We calculated the band gaps of 14 crystals that contain lanthanum with PBE+D3(BJ) in VASP and give the results in the table. All structures used here come from an earlier relaxation with PBE. Mean atomic masses are given for comparison. They follow from the formula and are not an output of the calculations.

| crystal | structure | mean atomic mass (u) | band gap (eV) |
|---|---|---|---|
| LaLuAl2O6 | Imm2 | 46.38 | 4.5 |
| LaAlO3 | R-3c | 42.78 | 4.0 |
| LaAlO3 | I4/mcm | 42.78 | 3.6 |
| RbLaO2 | R-3m | 64.09 | 3.5 |
| LaI3 | P6_3/m | 129.90 | 2.2 |
| LaSO | Cmce | 62.32 | 1.5 |
| LaAgSO | P4/nmm | 73.71 | 1.3 |
| Cs3La3Si2I4 | Cc | 114.94 | 0.6 |
| La5Pb3 | P6_3/mcm | 164.52 | 0.0 |
| LiLaPbP2 | Pmmm | 83.00 | 0.0 |
| LaIn3 | Cu3Au type | 120.84 | 0.0 |
| La5Sn3 | P6_3/mcm | 131.33 | 0.0 |
| La2Zn17 | R-3m | 73.12 | 0.0 |
| LaMg | CsCl type | 81.61 | 0.0 |

The mean band gap is 4.0 eV for the 3 crystals that contain aluminium and 0.8 eV for those that do not. In most cases a crystal whose band gap is larger than another's has a mean atomic mass that is lower. Compare LaI3 and La2Zn17: the band gap is 2.2 eV for LaI3 and 0.0 eV for La2Zn17, while the mean atomic mass is 129.90 u and 73.12 u. So here the larger band gap goes with the higher mean atomic mass. As a rule, PBE+D3(BJ) underestimates band gaps relative to measured values.